**Calculated density of states near the Fermi level and work function of films that contain silver**

This table gives calculated density of states near the Fermi level and work function for 10 films that contain silver. The calculations used r2SCAN and were run in VASP. The crystal structures were relaxed beforehand with PBEsol.

```
crystal,crystal structure,film,DOS within 0.2 eV of the Fermi level (states/eV per atom),work function (eV)
CoCuAg(001),–,"11 Å, Ag at the surface",0.724,4.6
Ag3Sn(100),Pmmn,9.6 Å,0.264,4.5
InAgBi(010),Imm2,4.2 Å,0.733,4.4
VNiAg(001),–,"8 Å, Ag at the surface",0.804,4.4
InAg2Sn(010),P2_1/m,4.9 Å,0.362,4.3
ScAgGe(10-10),P-62m,15.7 Å,0.334,4.2
Li2CdAg(110),–,"9 Å, Ag at the surface",0.508,3.8
ScAg(110),–,"7 Å, Sc at the surface",1.042,3.6
Li2AgGe(110),Heusler,4.4 Å,0.445,3.2
CaAg(001),–,"14 Å, Ag at the surface",0.595,3.1
```

A trend linking the density of states near the Fermi level to the work function cannot be discerned among these values. The highest density of states near the Fermi level belongs to ScAg(110) (1.042 states/eV per atom), the lowest to Ag3Sn(100) (0.264 states/eV per atom).